For 15 films with (100) faces, the density of states near the Fermi level, work function and mean nearest-neighbour distance were calculated with PBE using the unnamed plane-wave code, and the results are collected in the table below.

| crystal | crystal structure | film | DOS within 0.2 eV of the Fermi level (states/eV per atom) | work function (eV) | mean nearest-neighbour distance (Å) |
|---|---|---|---|---|---|
| Pt2SiGe(100) | Pmma | 9.9 Å | 0.2 | 4.75 | 2.47 |
| Ba6Pd5Pb4O15(100) | – | 10 Å, Pb at the surface | 0.3 | 4.01 | 2.20 |
| Ta4NbC5(100) | – | 9 Å, Ta at the surface | 0.3 | 4.19 | 2.11 |
| Hf5C2N3(100) | R-3m | 11.2 Å | 0.3 | 4.74 | 2.18 |
| MoSiGe(100) | Pmn2_1 | 6.8 Å | 0.4 | 4.57 | 2.52 |
| HfTi3B2C2(100) | – | 9 Å, Hf at the surface | 0.4 | 3.27 | 2.02 |
| NiPdSiGe(100) | Pmn2_1 | 3.5 Å | 0.5 | 4.64 | 2.27 |
| ZrTiSi2(100) | – | 8 Å, Ti at the surface | 0.6 | 3.71 | 2.51 |
| TiAl3(100) | I4/mmm | 7.8 Å | 0.6 | 4.36 | 2.75 |
| Zr2TiVSi4(100) | – | 8 Å, V at the surface | 0.6 | 3.93 | 2.50 |
| Mo2SiGe(100) | P2_1 | 14.8 Å | 0.7 | 4.29 | 2.50 |
| Cu3Se2(100) | P-42_1m | 12.8 Å | 0.7 | 5.44 | 2.38 |
| CoCu(100) | C2/m | 12.3 Å | 0.9 | 4.83 | 2.44 |
| IrRu2(100) | Immm | 9.5 Å | 1.3 | 4.63 | 2.61 |
| Ti2N(100) | rutile | 5.0 Å | 1.5 | 3.34 | 2.02 |

Within this set, knowing the mean nearest-neighbour distance of a crystal says little about its density of states near the Fermi level.